For this exercise we took 13 crystals that contain nitrogen and calculated their densities of states near the Fermi level with PBEsol, using Quantum ESPRESSO. The results are in the table. The column with the mean atomic mass was taken from the formulas, not from the calculations.

| crystal | structure | mean atomic mass (u) | DOS within 0.2 eV of the Fermi level (states/eV per atom) |
|---|---|---|---|
| Al2Ga3Sb4N | Imm2 | 76.42 | 0.133 |
| InB3P2N2 | Amm2 | 29.65 | 0.134 |
| In2B3As4N | R3m | 57.58 | 0.200 |
| Zr2HfNb2C2N3 | Imm2 | 61.28 | 0.317 |
| HfTi2CN2 | I4mm | 52.37 | 0.321 |
| Ta3Mo3N4 | P4mm | 88.67 | 0.331 |
| ZrTaNb2N4 | Pmm2 | 64.25 | 0.336 |
| HfMo2Si2N5 | R3m | 49.66 | 0.341 |
| TaCrMo2N4 | P-6m2 | 60.11 | 0.461 |
| Ti2Al2CN | Imm2 | 29.29 | 0.471 |
| Ti2Mo2CN3 | R3m | 42.71 | 0.507 |
| Mo2N | P-31m | 68.64 | 0.629 |
| Sn2INF4 | Pmmm | 56.79 | 0.644 |

Of all the crystals, Sn2INF4 had the highest density of states near the Fermi level (0.644 states/eV per atom), while Al2Ga3Sb4N had the lowest (0.133 states/eV per atom). In this set of crystals, the mean atomic mass told us little about the density of states near the Fermi level. We saw no clear pattern between them. We compared InB3P2N2 and Ti2Al2CN, which had nearly the same mean atomic mass: 29.65 u and 29.29 u. Their density of states near the Fermi level came out clearly different, at 0.134 states/eV per atom and 0.471 states/eV per atom.